## Calculated band gap and density of crystals that contain tungsten

For 13 crystals that contain tungsten, the table gives the band gap and density as calculated with r2SCAN+rVV10 in the unnamed code. The mean atomic mass comes from the formula alone, not from the calculations.

\begin{tabular}{lrrr}
\hline
crystal & band gap (eV) & density (g/cm³) & mean atomic mass (u) \\
\hline
TaWC (P3m1) & 0.00 & 16.04 & 125.60 \\
Pd4W (I4/m) & 0.00 & 13.83 & 121.90 \\
WO2 (fluorite) & 0.00 & 12.24 & 71.95 \\
NbWMo2 (Cmm2) & 0.00 & 12.09 & 117.16 \\
W3MoO8 (P-6m2) & 0.41 & 9.50 & 64.62 \\
Ti2CuW (P4/mmm) & 0.00 & 9.48 & 85.78 \\
NbWTe4 (P-6m2) & 0.00 & 8.23 & 131.19 \\
Ag2WSe4 (I-42m) & 1.16 & 6.38 & 102.21 \\
WMoO6 (Pm) & 1.89 & 6.35 & 46.97 \\
WMoO6 (Pmc2\_1) & 1.87 & 6.35 & 46.97 \\
ZrWO5 (Amm2) & 0.44 & 5.94 & 50.72 \\
WMo3S8 (P-6m2) & 1.01 & 5.57 & 60.68 \\
WMo3O12 (P4) & 0.99 & 5.17 & 41.48 \\
\hline
\end{tabular}

The 6 crystals that contain molybdenum have a mean band gap of 1.03 eV. The others have a mean of 0.23 eV. In most cases, a crystal whose mean atomic mass is higher has a smaller band gap. Ag2WSe4 and W3MoO8 run against this tendency. Ag2WSe4 has the higher mean atomic mass, 102.21 u against 64.62 u, but its band gap, 1.16 eV, is larger than the 0.41 eV of W3MoO8.